### Point defects in crystals that contain cobalt and their calculated distance to the site's neighbours and change in volume per atom

Listed below are the calculated distance to the site's neighbours and change in volume per atom of 11 point defects in crystals that contain cobalt. All values come from CHGNet 0.3.0 calculations carried out in the chgnet package.

```json
[
  {"crystal": "V3Co", "crystal structure": "Pm-3n", "defect": "25% Ga", "mean distance to neighbours (Å)": 2.65, "change in volume (%)": 2.3},
  {"crystal": "Co4Si3Ge", "crystal structure": "R3", "defect": "12.5% Pt", "mean distance to neighbours (Å)": 2.65, "change in volume (%)": 4.7},
  {"crystal": "MnCoGe2", "crystal structure": "P6/mmm", "defect": "Ir-doped, cell of 36 atoms", "mean distance to neighbours (Å)": 2.59, "change in volume (%)": 1.8},
  {"crystal": "Al2CoO4", "crystal structure": "spinel", "defect": "Au-doped, cell of 28 atoms", "mean distance to neighbours (Å)": 2.14, "change in volume (%)": 3.0},
  {"crystal": "Co2Pd", "crystal structure": "I4/mmm", "defect": "11.1% Cu", "mean distance to neighbours (Å)": 2.64, "change in volume (%)": -1.0},
  {"crystal": "SrCo2P2", "crystal structure": "I4/mmm", "defect": "10% Sb", "mean distance to neighbours (Å)": 2.49, "change in volume (%)": 3.0},
  {"crystal": "FeCo2Si", "crystal structure": "Heusler", "defect": "Pt-doped, cell of 32 atoms", "mean distance to neighbours (Å)": 2.55, "change in volume (%)": 1.4},
  {"crystal": "ScCo2", "crystal structure": "cubic Laves", "defect": "12.5% Zr", "mean distance to neighbours (Å)": 2.87, "change in volume (%)": -0.1},
  {"crystal": "Fe9Co7", "crystal structure": "Pm-3m", "defect": "5.56% Mn", "mean distance to neighbours (Å)": 2.46, "change in volume (%)": -0.3},
  {"crystal": "AlCo", "crystal structure": "CsCl type", "defect": "6.25% Ni", "mean distance to neighbours (Å)": 2.49, "change in volume (%)": 0.1},
  {"crystal": "Co", "crystal structure": "hcp", "defect": "2.78% Pt", "mean distance to neighbours (Å)": 2.56, "change in volume (%)": 1.3}
]
```

Of all crystals listed, ScCo2 with 12.5% Zr has the largest distance to the site's neighbours (2.87 Å), while Au-doped Al2CoO4 has the smallest (2.14 Å). Within this table, the change in volume per atom and the distance to the site's neighbours appear to be unrelated.